Below are the Fermi velocity, electron–phonon coupling constant and phonon-limited resistivity at 300 K of 7 crystals of space group Cmcm, each calculated with PBEsol using the unnamed plane-wave code.

\begin{tabular}{lrrr}
\hline
crystal & mean Fermi velocity (×10⁵ m/s) & electron–phonon coupling λ & resistivity from phonons at 300 K (μΩ cm) \\
\hline
ZrAl & 3.933 & 0.492 & 34.7 \\
ZrSi & 4.916 & 0.154 & 12.0 \\
ScSi & 4.304 & 0.224 & 17.4 \\
MoB & 5.855 & 0.560 & 12.5 \\
CaSn & 4.210 & 0.383 & 41.0 \\
TiNi & 2.119 & 0.233 & 33.6 \\
YGe & 4.653 & 0.269 & 25.2 \\
\hline
\end{tabular}

Crystals with a higher Fermi velocity mostly have a lower phonon-limited resistivity at 300 K, though not in every case. Compare CaSn with TiNi: CaSn has the higher Fermi velocity (4.210 ×10⁵ m/s versus 2.119 ×10⁵ m/s), but a phonon-limited resistivity at 300 K (41.0 μΩ cm) that is higher than that of TiNi (33.6 μΩ cm). Of all entries, CaSn shows the highest phonon-limited resistivity at 300 K, 41.0 μΩ cm. At the other end is ZrSi, with 12.0 μΩ cm.